Calculations with PBEsol, performed in the unnamed code, provide the work function and surface energy of 12 films with (100) faces, which are shown in the table.

| crystal | crystal structure | film | work function (eV) | surface energy (J/m²) |
|---|---|---|---|---|
| FeAs2(100) | Pnnm | 10.5 Å | 4.740 | 2.38 |
| TiWO4(100) | Pmma | 7.9 Å | 4.523 | 1.06 |
| W3Si4Ge2(100) | C2/m | 17.9 Å | 4.739 | 2.68 |
| HfTiGa2As2(100) | C2 | 4.4 Å | 4.254 | 0.99 |
| Ni4SiGe(100) | Pmn2_1 | 5.6 Å | 4.920 | 2.06 |
| Nb7Ru(100) | I4/mmm | 6.9 Å | 4.617 | 2.57 |
| Hf4N3(100) | I4/mmm | 11.2 Å | 2.858 | 1.77 |
| Sc2SeS2(100) | I-4m2 | 9.4 Å | 5.352 | 0.77 |
| Sr2As(100) | I4/mmm | 7.1 Å | 2.616 | 0.53 |
| MnP(100) | Pnma | 5.1 Å | 4.947 | 2.86 |
| Ta5Nb(100) | P2/m | 5.7 Å | 3.753 | 2.93 |
| Sc3In2N5(100) | C2/m | 4.6 Å | 5.045 | 2.41 |

Among the crystals in the table, Ta5Nb(100) has the highest surface energy, at 2.93 J/m², and Sr2As(100) the lowest, at 0.53 J/m². The surface energy does not follow the work function in any evident way here. Averaged over the 3 crystals that contain arsenic, the surface energy is 1.30 J/m². For the remaining crystals the mean is 2.12 J/m².